**Crystals of space group Amm2: density, density of states near the Fermi level and mean nearest-neighbour distance**

Let's look at 9 crystals of space group Amm2. We use SIESTA with LDA to calculate their density, density of states near the Fermi level and mean nearest-neighbour distance, and the table sums them up.

| crystal | density (g/cm³) | DOS within 0.2 eV of the Fermi level (states/eV per atom) | mean nearest-neighbour distance (Å) |
|---|---|---|---|
| VWO5 | 6.180 | 0.41 | 1.8503 |
| VW2CN2 | 13.338 | 0.33 | 2.1230 |
| TiVSi4 | 4.476 | 0.50 | 2.4532 |
| TiTaSi4 | 6.757 | 0.42 | 2.4873 |
| TiNbSi4 | 4.991 | 0.41 | 2.4891 |
| Sc3Ir2RuP3 | 9.079 | 0.51 | 2.4917 |
| CuPt | 15.668 | 0.77 | 2.5237 |
| AgSbPCl | 5.954 | 0.20 | 2.5939 |
| Cu3Au3Sn2 | 13.216 | 0.26 | 2.6433 |

If we scan the mean nearest-neighbour distance column, Cu3Au3Sn2 comes out on top and VWO5 ends up at the bottom. If we plot density against mean nearest-neighbour distance for these crystals, we get no clear pattern. Look at TiVSi4 2.4532 Å, TiNbSi4 2.4891 Å, TiTaSi4 2.4873 Å. Only one element changes, down a group, yet the mean nearest-neighbour distance doesn't keep going the same way. LDA tends to underestimate volumes a little, and that pushes the densities slightly above measured values. Keep in mind that calculations like these cannot show whether every one of these crystals can be made. Some exist only on paper.